**Calculated band gap and mean nearest-neighbour distance of films with (11-20) faces**

For 9 films with (11-20) faces, the table gives band gap and mean nearest-neighbour distance as calculated with PBE in Quantum ESPRESSO.

```json
[
  {"crystal": "Li2F(11-20)", "crystal structure": "CdI2 type", "film": "7.2 Å", "band gap (eV)": 0.0, "mean nearest-neighbour distance (Å)": 1.8996},
  {"crystal": "Zn3CuAg(11-20)", "crystal structure": "P3m1", "film": "8.5 Å", "band gap (eV)": 0.0, "mean nearest-neighbour distance (Å)": 2.5449},
  {"crystal": "NbSiC2(11-20)", "crystal structure": "P6_3mc", "film": "8.0 Å", "band gap (eV)": 0.0, "mean nearest-neighbour distance (Å)": 1.9126},
  {"crystal": "TaNbC2(11-20)", "crystal structure": "P-6m2", "film": "6.1 Å", "band gap (eV)": 0.0, "mean nearest-neighbour distance (Å)": 2.1113},
  {"crystal": "GaInP2(11-20)", "crystal structure": "R-3m", "film": "3.8 Å", "band gap (eV)": 0.0, "mean nearest-neighbour distance (Å)": 2.3928},
  {"crystal": "NiCu(11-20)", "crystal structure": "R-3m", "film": "6.3 Å", "band gap (eV)": 0.0, "mean nearest-neighbour distance (Å)": 2.4323},
  {"crystal": "Co2Pd(11-20)", "crystal structure": "CdI2 type", "film": "3.9 Å", "band gap (eV)": 0.0, "mean nearest-neighbour distance (Å)": 2.4061},
  {"crystal": "KScTeS(11-20)", "crystal structure": "R3m", "film": "8.1 Å", "band gap (eV)": 1.6, "mean nearest-neighbour distance (Å)": 2.7208},
  {"crystal": "ZnCd2Te3(11-20)", "crystal structure": "P3m1", "film": "4.6 Å", "band gap (eV)": 2.0, "mean nearest-neighbour distance (Å)": 2.7003}
]
```

In most cases, the mean nearest-neighbour distance is larger where the band gap is larger. Against the trend, the mean nearest-neighbour distance of ZnCd2Te3(11-20) (2.7003 Å) is smaller than that of KScTeS(11-20) (2.7208 Å), even though the band gap of ZnCd2Te3(11-20) is larger, 2.0 eV against 1.6 eV.